**Maximum zone-centre phonon frequency without LO shift, volume per atom and shear modulus for a set of crystals of space group Pm**

The table below lists the maximum zone-centre phonon frequency without LO shift, volume per atom and shear modulus of 11 crystals of space group Pm, calculated with MACE-MPA-0 in MACE.

```
crystal     max. phonon at Γ, no LO shift (cm⁻¹)  volume per atom (Å³)  shear modulus (GPa)
FeNi3B4                                   699.70                 7.903                  113
Ta4NbMo3C4                                569.02                13.324                  110
CoNi2RuSi4                                383.60                12.526                   84
Co2PdPtSi4                                402.93                13.292                   79
Pd3PtSiGe3                                308.54                16.125                   44
Zr2TiNiSi4                                361.84                15.419                   38
HfSiGeN4                                  844.49                13.251                   29
Al2GaSbN4                                 643.42                12.952                   29
MgZn5Se3S3                                335.84                22.471                   26
NiAg2PtSi4                                350.84                17.130                   26
MgMnCd2S4                                 297.42                24.407                   15
```

- Where the shear modulus is higher, the volume per atom is mostly smaller.
- Not every pair follows the pattern. For Ta4NbMo3C4 and Al2GaSbN4, the shear moduli are 110 GPa and 29 GPa, so Ta4NbMo3C4 has the higher shear modulus, yet the volumes per atom are 13.324 Å³ and 12.952 Å³, and the volume per atom of Ta4NbMo3C4 is the larger one.
- FeNi3B4 shows the highest shear modulus in the table (113 GPa), while the lowest belongs to MgMnCd2S4 (15 GPa).